**Calculated band gaps of crystals that contain gallium**

Listed are 20 crystals that contain gallium and their band gaps. The calculations used r2SCAN and were carried out in GPAW 26.7.0. The structures come from an earlier relaxation with PBEsol. Unlike the other columns, the mean atomic mass needs no calculation. The formula fixes it.

| crystal | band gap (eV) | mean atomic mass (u) |
|---|---|---|
| GaInTe2 (I222) | 0.00 | 109.9 |
| AlGa7Sb8 (Pmm2) | 0.60 | 93.1 |
| GaCu2Ag (F-43m) | 0.00 | 76.2 |
| Ga2SbP (P4/mmm) | 0.00 | 73.0 |
| Ga2SbP (P3m1) | 0.00 | 73.0 |
| GaCuSe2 (I4_1/amd) | 0.00 | 72.8 |
| Al2GaInSe6 (Pm) | 1.27 | 71.2 |
| Ga3As2P (Imm2) | 1.47 | 65.0 |
| TiGa (P4/mmm) | 0.00 | 58.8 |
| Al2GaAs3 (Imm2) | 1.81 | 58.1 |
| Ti3V3GaGe (R3) | 0.00 | 54.8 |
| Al4Ga2As5P (P3m1) | 1.54 | 54.4 |
| Mn6GaInC2 (Fm-3m) | 0.00 | 53.8 |
| Sr2TaGaO6 (P4/mcc) | 3.67 | 52.2 |
| AlGa2AsP2 (I-4m2) | 1.78 | 50.5 |
| ZnGaPS (R3m) | 2.31 | 49.5 |
| Al2Ga3InP6 (P3m1) | 1.41 | 47.0 |
| ScGa2InN4 (Pm) | 2.02 | 44.4 |
| ScGa2N3 (P3m1) | 2.57 | 37.7 |
| KGaSiO4 (P6_3) | 4.65 | 28.7 |

Of the crystals listed, 3 contain antimony. Their mean band gap is 0.20 eV, while the remaining crystals average 1.44 eV. In most pairs of crystals, the one with the larger band gap has the lower mean atomic mass. Al2GaInSe6 and Mn6GaInC2 go against this. Although Al2GaInSe6 has the larger band gap of the two (1.27 eV and 0.00 eV), its mean atomic mass of 71.2 u is higher than the 53.8 u of Mn6GaInC2.